The table below lists the mean nearest-neighbour distance, longitudinal speed of sound and Poisson's ratio of 17 crystals that contain zirconium, all calculated with rigid-ion Morse in LAMMPS.

```
crystal      structure  mean nearest-neighbour distance (Å)  longitudinal speed of sound (km/s)  Poisson's ratio
Mg2ZrTiO6       P4/mmm                                2.092                                 8.9           0.2754
ZrGeO4            Cmmm                                1.920                                 8.9           0.2885
ZrGe2O6          P-31m                                1.905                                 8.9           0.2620
ZrSi2SnO8        I-4m2                                1.681                                 8.6           0.3104
Zr2TiSnO8         Pmma                                2.023                                 8.5           0.2952
SrCaZr2O6       P4/mmm                                2.239                                 8.1           0.2722
ZrTi3O8           C222                                1.925                                 8.0           0.3606
Ca2ZrTiO6         P4mm                                2.097                                 8.0           0.2724
SrCaZr2O6         Cmmm                                2.185                                 7.8           0.2566
SrSc2ZrO6       Pmc2_1                                2.126                                 7.7           0.3010
Sr4ZrTi3O12      Im-3m                                2.123                                 7.7           0.2630
Sr3ZrTi2O9       P-3m1                                2.133                                 7.6           0.2702
BaSr2Zr3O9      P4/mmm                                2.255                                 7.5           0.2641
BaSr2Zr3O9        Cmmm                                2.251                                 7.5           0.2640
Ba2SrZr3O9       P-3m1                                2.263                                 7.3           0.2612
Sr2ZrSnO6        Fm-3m                                2.213                                 7.1           0.2608
Ba3SrZr2O8        Amm2                                2.249                                 5.7           0.2887
```

At the upper end of the range of mean nearest-neighbour distance lies Ba2SrZr3O9 with 2.263 Å, and at the lower end ZrSi2SnO8 with 1.681 Å. Crystals with a larger mean nearest-neighbour distance tend to have a lower longitudinal speed of sound. Compared with Sr4ZrTi3O12, SrCaZr2O6 (P4/mmm) has a larger mean nearest-neighbour distance (2.239 Å vs. 2.123 Å) and still a higher longitudinal speed of sound (8.1 km/s vs. 7.7 km/s), contrary to the trend. The tendency is also broken by BaSr2Zr3O9 (P4/mmm) and Sr2ZrSnO6, since BaSr2Zr3O9 (P4/mmm), despite its larger mean nearest-neighbour distance (2.255 Å, compared with 2.213 Å for Sr2ZrSnO6), has a longitudinal speed of sound of 7.5 km/s, which is higher than the 7.1 km/s of Sr2ZrSnO6.